The following table presents the defect formation energy and gap between filled and empty levels of 8 point defects in crystals that contain cadmium, as calculated with PBEsol using Quantum ESPRESSO.

| crystal | crystal structure | defect | defect formation energy (eV) | gap between filled and empty levels (eV) |
|---|---|---|---|---|
| Cd2AsP3 | C2 | Cu interstitial, cell of 25 atoms | 0.940 | 0.0 |
| Cd2HgTe3 | I-4m2 | Hg vacancy, cell of 29 atoms | 1.790 | 0.0 |
| Ga2CdO4 | spinel | Cd vacancy, cell of 27 atoms | 5.478 | 0.0 |
| ScAlCdO4 | R3m | Cd vacancy, cell of 27 atoms | 4.739 | 0.0 |
| Cd3HgTe2Se2 | P3m1 | Te vacancy (next to 1 Cd and 3 Hg), cell of 31 atoms | 1.841 | 0.1 |
| TiCdAsP | R3m | As-on-P antisite, +1% biaxial strain in the (0001) plane, cell of 32 atoms | 0.178 | 0.5 |
| Cd4Se3S | P-43m | S-on-Se antisite, cell of 32 atoms | −0.125 | 0.6 |
| CdSi2SnO6 | C2/c | Si-on-Cd antisite, cell of 40 atoms | 0.642 | 2.1 |

Crystals with a larger gap between filled and empty levels generally have a lower defect formation energy, although the relation is not strict. The Te vacancy in Cd3HgTe2Se2 and the Cu interstitial in Cd2AsP3 do not follow the tendency. The gap between filled and empty levels is 0.1 eV for the Te vacancy in Cd3HgTe2Se2 and 0.0 eV for the Cu interstitial in Cd2AsP3, so larger for the Te vacancy in Cd3HgTe2Se2, while the defect formation energy of the Te vacancy in Cd3HgTe2Se2 (1.841 eV) is higher than that of the Cu interstitial in Cd2AsP3 (0.940 eV).